Screening of crystals of space group R32 by bulk modulus, band gap and Young's modulus

For this screening we calculated the bulk modulus, band gap and Young's modulus of 18 crystals of space group R32 using PBE as implemented in the unnamed code, and the results are collected in the table. Mean atomic masses are included for reference. They come from the formulas, not from the calculations.

```
crystal    bulk modulus (GPa)  mean atomic mass (u)  band gap (eV)  Young's modulus (GPa)
TaNb2N3                 321.3                    68           0.00                 541.93
Sc4S3O3                 114.7                    32           1.38                 123.69
Ta2NbN3                 329.7                    83           0.00                 563.87
YGaO3                   158.7                    41           3.02                 156.37
YInO3                   143.3                    50           2.54                 151.33
YTlO3                   122.8                    68           1.06                 103.76
ScGaO3                  184.2                    33           3.71                 203.96
ScAlO3                  198.2                    24           4.38                 257.44
BaSr3Si8                 56.9                    52           0.00                  81.53
GaInO3                  171.6                    47           1.42                 181.75
AlGaO3                  215.3                    29           3.77                 284.09
Sc4Se3O3                102.6                    46           0.59                 104.83
YAlO3                   171.1                    33           4.14                 192.72
Ba3SrSi8                 53.9                    60           0.00                  84.04
ScInO3                  162.6                    42           2.78                 176.04
GeSnO3                  135.0                    48           0.66                  84.63
PbGeO3                  127.1                    66           1.01                 110.57
NaLiTa2O6               138.6                    49           3.00                 215.48
```

Sorting the table by mean atomic mass shows that the band gap mostly goes the other way, so a higher mean atomic mass tends to go with a smaller band gap. Compare YInO3 with Sc4Se3O3: the mean atomic mass is higher for YInO3 (50 u against 46 u), while the band gap is larger (2.54 eV against 0.59 eV). A clean group trend shows up in YAlO3 4.14 eV, YGaO3 3.02 eV, YInO3 2.54 eV, YTlO3 1.06 eV. As one element moves down its group, the band gap goes down each time. For the 3 entries that contain aluminium, the mean band gap comes to 4.10 eV, while the remaining crystals average 1.41 eV.